## Table: change in volume per atom and distance to the site's neighbours of point defects in crystals that contain silicon

Calculated values of change in volume per atom and distance to the site's neighbours for 14 point defects in crystals that contain silicon are given below. All runs used MACE-MPA-0 in MACE.

```
crystal,crystal structure,defect,change in volume (%),mean distance to neighbours (Å)
Si3N4,P6_3/m,12.5% C,2.219,1.776
SiGeO4,Pnc2,"V-doped, cell of 24 atoms",1.018,1.942
CoMoSi,half-Heusler,"Ni-doped, cell of 24 atoms",-0.021,2.421
W3Si4Ge2,C2/m,6.25% Ga,0.514,2.675
RuSi,P2_13,"Fe-doped, cell of 32 atoms",-0.774,2.664
SiC,P6_3mc,"B-doped, cell of 48 atoms",0.679,1.919
BaSi2,CdI2 type,16.7% Sc,-5.280,3.033
Si2GeSn,P3m1,5.56% Ga,0.383,2.526
ZrCuSi2,P4/nmm,12.5% Ta,-1.396,2.846
Si3SnC4,P3m1,"Sb-doped, −1.5% biaxial strain in the (0001) plane, cell of 32 atoms",0.542,2.170
Co3IrSi4,R3,"Fe-doped, cell of 32 atoms",-1.646,2.535
SiGe3Sn2,P3m1,12.5% In,0.639,2.632
Si,diamond,3.12% P,-0.876,2.348
ZrSi,Pnma,"6.25% Al, −1.6% biaxial strain in the (001) plane",0.360,2.720
```

In most cases, a crystal with a larger distance to the site's neighbours showed a smaller change in volume per atom. One case ran the other way: W3Si4Ge2 with 6.25% Ga, with the larger distance to the site's neighbours (2.675 Å against 2.348 Å for Si with 3.12% P), had a change in volume per atom of 0.514 %, larger than the −0.876 % of Si with 3.12% P. The comparison of ZrSi with 6.25% Al with Fe-doped Co3IrSi4 likewise gave an exception. With 2.720 Å, ZrSi with 6.25% Al had the larger distance to the site's neighbours (2.535 Å for Fe-doped Co3IrSi4), but its change in volume per atom (0.360 %) was larger than that of Fe-doped Co3IrSi4 (−1.646 %). Of the crystals in the table, BaSi2 with 16.7% Sc had the largest distance to the site's neighbours (3.033 Å) and Si3N4 with 12.5% C the smallest distance to the site's neighbours (1.776 Å).